**Computed formation energy, volume per atom and density for a set of crystals that contain tellurium**

The following table reports calculated formation energy, volume per atom and density for 8 crystals that contain tellurium, obtained with SCAN+rVV10 in VASP. The mean atomic mass is determined by the composition and is therefore not an outcome of the calculations.

| crystal | formation energy (eV/atom) | volume per atom (Å³) | density (g/cm³) | mean atomic mass (u) |
|---|---|---|---|---|
| SiTe2 (I-42d) | -0.03 | 33.34 | 4.7 | 94 |
| InBiTe3 (R3m) | -0.21 | 32.84 | 7.1 | 141 |
| Sb2Te2Se3 (C2/m) | -0.02 | 32.65 | 5.3 | 105 |
| Ga2Te5 (I4/m) | -0.23 | 31.29 | 5.9 | 111 |
| GaGeTe3 (P-31m) | -0.09 | 29.86 | 5.8 | 105 |
| Cd4TeS3 (P-43m) | -0.67 | 27.23 | 5.1 | 84 |
| CrTe2 (CdI2 type) | -0.31 | 25.77 | 6.6 | 102 |
| Sn4TeS7 (P3m1) | -0.43 | 24.49 | 4.7 | 69 |

In general, the density increases with the mean atomic mass, so that a higher mean atomic mass mostly goes along with a higher density. Comparing Sb2Te2Se3 and CrTe2 shows a deviation from this behaviour, since Sb2Te2Se3 combines a higher mean atomic mass (105 u against 102 u) with a density that is lower (5.3 g/cm³ against 6.6 g/cm³). Because density is the ratio of mean atomic mass to volume per atom, Sb2Te2Se3 can be less dense than CrTe2 while having the heavier atoms. Its atoms take up more room (32.65 Å³ compared with 25.77 Å³), and this fully explains the difference.